The table below lists the density and formation energy of 8 crystals that contain manganese. All values were calculated with PBEsol in GPAW 26.7.0.

| crystal | density (g/cm³) | formation energy (eV/atom) |
|---|---|---|
| MnFeCoPt (P4mm) | 11.94 | -0.0431 |
| MnFe2Ni3 (P4/mmm) | 8.84 | -0.0167 |
| Mn2Sb (P4/nmm) | 8.31 | 0.1387 |
| MnRu2BiO6 (R3) | 8.28 | -1.0170 |
| MgMn3Cd2Te6 (P4/mmm) | 6.60 | -0.1402 |
| KMnTlF4 (I4mm) | 5.29 | -2.2132 |
| MnFeB8 (P2/m) | 4.61 | -0.2676 |
| Mn3ZnF8 (P-42m) | 4.60 | -2.1752 |

A higher formation energy usually goes together with a higher density in this table. The tendency does not hold for Mn2Sb and MnFeCoPt: Mn2Sb has the higher formation energy, 0.1387 eV/atom against -0.0431 eV/atom, but a lower density, 8.31 g/cm³ against 11.94 g/cm³.